Listed below are 7 point defects in crystals that contain bromine together with their gap between filled and empty levels and defect formation energy, each obtained from an r2SCAN+D3(BJ) calculation in VASP.

| crystal | crystal structure | defect | gap between filled and empty levels (eV) | defect formation energy (eV) |
|---|---|---|---|---|
| BiBrO | P4/nmm | O interstitial, cell of 25 atoms | 2.484 | 0.82 |
| Mo2SBr2 | Cmcm | S interstitial, cell of 31 atoms | 1.225 | 1.08 |
| H6C6Br3N | P2_1/m | C vacancy (site 6 of 6), cell of 31 atoms | 0.701 | 4.07 |
| BeBr2 | Ibam | F interstitial, cell of 31 atoms | 0.037 | -1.09 |
| BiSBr | Pnma | Br-on-S antisite, cell of 24 atoms | 0.000 | 0.74 |
| NaBiAsBr | R3m | As vacancy, cell of 27 atoms | 0.000 | 2.02 |
| ZrBrN | Pmmn | N vacancy, cell of 23 atoms | 0.000 | 4.25 |

There is no evident trend linking the gap between filled and empty levels to the defect formation energy across these entries.

Each defect is neutral, and the energies given correspond to exchange of atoms with the pure elements.